**Table of minimum direct gap, density and mean nearest-neighbour distance for crystals of two elements**

The minimum direct gap, density and mean nearest-neighbour distance shown here for 7 crystals of two elements come from SG4 calculations run in VASP. No calculation is involved in the mean atomic mass, which is taken from the formula.

| crystal | structure | minimum direct gap (eV) | mean atomic mass (u) | density (g/cm³) | mean nearest-neighbour distance (Å) |
|---|---|---|---|---|---|
| PbTe | rock salt | 0.60 | 167.40 | 8.4 | 3.2107 |
| ZnTe | P6_422 | 0.52 | 96.49 | 6.4 | 2.6566 |
| AlAs | zinc blende | 1.92 | 50.95 | 3.7 | 2.4535 |
| ZnS | wurtzite | 2.21 | 48.72 | 4.2 | 2.3189 |
| GaN | rock salt | 2.80 | 41.87 | 7.4 | 2.1083 |
| SnO2 | Pbca | 1.21 | 50.24 | 6.5 | 2.0539 |
| Si3N4 | P6_3/m | 4.40 | 20.04 | 3.2 | 1.7326 |

- Mean nearest-neighbour distance and mean atomic mass tend to rise together here: a higher mean atomic mass mostly comes with a larger mean nearest-neighbour distance.
- One exception is SnO2: its mean atomic mass is higher than that of ZnS (50.24 u against 48.72 u), yet its mean nearest-neighbour distance is smaller (2.0539 Å against 2.3189 Å).
- With 3.2107 Å, PbTe has the largest mean nearest-neighbour distance listed, while Si3N4 has the smallest at 1.7326 Å.